Antimony-doped crystals: distance to the site's neighbours and change in volume per atom

Values of distance to the site's neighbours and change in volume per atom are given for 14 antimony-doped crystals. All were obtained from PET-OMat-S calculations performed with UPET.

```
crystal	crystal structure	defect	mean distance to neighbours (Å)	change in volume (%)
SiGe	C2/c	Sb-doped, cell of 32 atoms	2.62	2.1
Cd2HgTe2Se	Imm2	Sb-doped, cell of 30 atoms	2.76	0.2
SiGeO4	Cmmm	Sb-doped, +1% biaxial strain in the (001) plane, cell of 24 atoms	1.98	3.3
LaRhSi3	I4mm	Sb-doped, cell of 25 atoms	2.78	2.7
KNaSe	half-Heusler	Sb-doped, cell of 24 atoms	3.33	3.5
In2S3	R-3c	Sb-doped, cell of 40 atoms	2.83	2.3
PdS	P4_2/m	Sb-doped, cell of 32 atoms	2.56	2.2
Si5GeSn2	Cmm2	Sb-doped, cell of 32 atoms	2.74	2.0
ZnHgSeS	P3m1	Sb-doped, cell of 36 atoms	2.62	1.4
Te	P3_121	Sb-doped, cell of 27 atoms	2.94	-0.7
SiGe7	P3m1	Sb-doped, cell of 32 atoms	2.66	1.9
Ni2Pt2Si3Ge	P4mm	Sb-doped, −2% biaxial strain in the (001) plane, cell of 32 atoms	2.75	1.7
FeCo2Ge	Heusler	Sb-doped, cell of 32 atoms	2.57	1.7
WSiGe	Cmmm	Sb-doped, cell of 36 atoms	2.79	2.0
```

In this table the distance to the site's neighbours and the change in volume per atom show no clear relation.